Using PET-OMat-S+D3(BJ) in UPET, we computed the volume per atom and density of 19 crystals that contain phosphorus. The table summarizes what came out. Unlike the other columns, the mean atomic mass needs no calculation, since the formula alone determines it.

```
crystal             volume per atom (Å³)  density (g/cm³)  mean atomic mass (u)
In2SbP (P3m1)                       30.2            5.253                    96
Ga3Sb2P (Imm2)                      25.6            5.223                    81
CdAsP (I2_12_12_1)                  23.2            5.202                    73
InCuP2Se6 (P-31c)                   22.9            5.175                    71
In2AsP (P-4m2)                      27.0            5.150                    84
CuSbP2Se6 (P-31c)                   23.4            5.114                    72
Lu2PBrCl2 (P2/m)                    30.0            4.909                    89
GaIn3AsP3 (Pmm2)                    24.8            4.877                    73
AlIn4AsP4 (Cm)                      24.9            4.574                    69
GaInP2 (P-4m2)                      22.8            4.493                    62
AlIn3P4 (P3m1)                      24.1            4.259                    62
Ga4PN3 (P-6m2)                      17.8            4.100                    44
AlB2SbP2 (P3m1)                     16.5            3.901                    39
Zn6P3BrCl2 (P31m)                   22.6            3.894                    53
B4AsP3 (R3m)                        11.9            3.669                    26
Mg2SiPbP4 (I-4)                     23.1            3.656                    51
Al5GaP6 (P3m1)                      20.2            2.669                    33
AlB3P2N2 (Imm2)                     13.8            2.247                    19
AlB5PN5 (Cm)                        12.1            2.087                    15
```

Of the crystals listed, In2SbP has the largest volume per atom (30.2 Å³) and B4AsP3 has the smallest volume per atom (11.9 Å³). Sorting by volume per atom and by mean atomic mass gives broadly similar orders, since crystals with a larger volume per atom tend to have a higher mean atomic mass. A counterexample: AlIn4AsP4 (volume per atom 24.9 Å³, mean atomic mass 69 u) and CdAsP (volume per atom 23.2 Å³, mean atomic mass 73 u). The volume per atom of AlIn4AsP4 is larger, yet its mean atomic mass is lower.